### Calculated outward shift of the neighbours, defect formation energy and maximum gap near the Fermi level for point defects in crystals that contain zinc

The table lists the outward shift of the neighbours, defect formation energy and maximum gap near the Fermi level of 9 point defects in crystals that contain zinc. We calculate all values with r2SCAN in the unnamed code.

```
crystal      crystal structure                                                       defect  mean outward shift of neighbours (Å)  defect formation energy (eV)  max. gap near the Fermi level (eV)
ZnCd3Te2Se2               P3m1  Cd-on-Se antisite (next to 1 Cd and 3 Zn), cell of 32 atoms                                 0.148                          3.48                               0.303
ZnF2                  P4_2/mnm                                  F vacancy, cell of 23 atoms                                −0.036                          5.91                               3.221
CaZnBiF                 P4/nmm                          Ca-on-Zn antisite, cell of 32 atoms                                 0.110                         −0.83                               0.573
MgZnSeS                   P3m1          Zn vacancy (next to 3 S and 1 Se), cell of 47 atoms                                 0.015                          4.58                               2.469
MgZn5O6                     Cm                    O vacancy (site 3 of 6), cell of 35 atoms                                −0.154                          4.62                               2.144
Zn2CdTe2S                   Cm                                  S vacancy, cell of 35 atoms                                −0.005                          3.24                               1.507
MgZnCd2S4                   Pm          S vacancy (next to 3 Cd and 1 Mg), cell of 31 atoms                                −0.136                          2.64                               2.547
Zn3CdAs8                  C222                   Zn vacancy (site 2 of 2), cell of 23 atoms                                 0.073                          2.22                               0.735
MgZnSiO4                  Imma    O vacancy (next to 1 Mg, 1 Si and 2 Zn), cell of 27 atoms                                −0.129                          5.63                               1.760
```

The largest outward shift of the neighbours we find is that of the Cd-on-Se antisite in ZnCd3Te2Se2, 0.148 Å, and the smallest outward shift of the neighbours is that of the O vacancy in MgZn5O6, −0.154 Å. Most crystals follow one pattern here: the larger the maximum gap near the Fermi level, the smaller the outward shift of the neighbours. The F vacancy in ZnF2 does not follow this trend. Its maximum gap near the Fermi level is larger than that of the O vacancy in MgZn5O6 (3.221 eV against 2.144 eV), but its outward shift of the neighbours is larger (−0.036 Å against −0.154 Å). We find a further exception in the Zn vacancy in MgZnSeS and the O vacancy in MgZnSiO4. Although the Zn vacancy in MgZnSeS has the larger maximum gap near the Fermi level (2.469 eV for the Zn vacancy in MgZnSeS, 1.760 eV for the O vacancy in MgZnSiO4), its outward shift of the neighbours of 0.015 Å is larger than the −0.129 Å of the O vacancy in MgZnSiO4. Taking the 4 crystals that contain magnesium as one group, we obtain a mean outward shift of the neighbours of −0.101 Å. The other crystals give 0.058 Å. All defects here are neutral. Their energies refer to atoms exchanged with the pure elements.